## Comparison of crystals that contain antimony by band gap, effective electron mass and effective hole mass

Calculated values of band gap, effective electron mass and effective hole mass for 13 crystals that contain antimony are collected in the table. All calculations used GLLB-SC and were run in GPAW. Before these calculations, the geometries were relaxed with PBE.

| crystal | structure | band gap (eV) | electron mass (mₑ) | hole mass (mₑ) |
|---|---|---|---|---|
| Sb4Te5Se | Cm | 0.6 | 0.16 | 0.241 |
| Ga8SbP7 | Cm | 0.7 | 0.17 | 0.236 |
| BaSbCl | Cc | 0.7 | 0.35 | 0.832 |
| Al2GaSb3 | P3m1 | 0.8 | 0.06 | 0.121 |
| Ga5SbP4 | Imm2 | 1.0 | 0.09 | 0.293 |
| Al2InSb3 | P3m1 | 1.1 | 0.06 | 0.140 |
| Al6SbAs5 | P3m1 | 1.3 | 0.34 | 0.308 |
| Tl3SbTe3 | R3m | 1.3 | 0.22 | 0.814 |
| Li3Sb | Fm-3m | 1.7 | 0.36 | 0.317 |
| TaFeSb | half-Heusler | 1.7 | 0.38 | 0.965 |
| AlSb | wurtzite | 1.8 | 0.17 | 0.254 |
| GaBiSb2Se6 | P1 | 2.2 | 0.60 | 1.079 |
| ScPb2SbO6 | Imm2 | 4.9 | 0.43 | 0.845 |

At the top of the band gap scale stands ScPb2SbO6 with 4.9 eV, at the bottom Sb4Te5Se with 0.6 eV. Crystals with a larger band gap tend to have a larger effective electron mass as well. Al2InSb3 is an exception: its band gap is larger than that of Ga8SbP7 (1.1 eV against 0.7 eV), yet its effective electron mass is smaller (0.06 mₑ against 0.17 mₑ).